## The minimum direct gaps of crystals of two elements from calculation

For 11 crystals of two elements I computed the minimum direct gaps with PBEsol. The calculations were carried out in Quantum ESPRESSO 7.5, and the table summarizes the results. The structures used here had been relaxed with PBE in advance. Unlike the other columns, the mean atomic mass is not a result of the calculations but is fixed by the formula.

| crystal | structure | minimum direct gap (eV) | mean atomic mass (u) |
|---|---|---|---|
| LaBr3 | P6_3/m | 3.167 | 94.66 |
| BiF3 | Pnma | 4.543 | 66.49 |
| RuSi | P2_13 | 0.317 | 64.58 |
| Ta2O5 | Pmmn | 2.978 | 63.13 |
| Ta2O5 | Pmm2 | 2.644 | 63.13 |
| RuS2 | Pa-3 | 0.799 | 55.06 |
| NbN | I4_1md | 0.622 | 53.46 |
| SiGe | R-3m | 0.322 | 50.36 |
| SnO2 | P3_221 | 1.845 | 50.24 |
| TiO2 | Pnma | 3.146 | 26.62 |
| NaC | I4_1/acd | 3.407 | 17.50 |

In this set, the minimum direct gap is largest for BiF3 and smallest for RuSi, at 4.543 eV and 0.317 eV respectively. The mean atomic masses and minimum direct gaps in the table do not vary together in any evident manner. With minimum direct gaps of 3.167 eV and 3.146 eV, LaBr3 and TiO2 are almost alike in this respect. Their mean atomic masses, however, are distinctly different: 94.66 u and 26.62 u.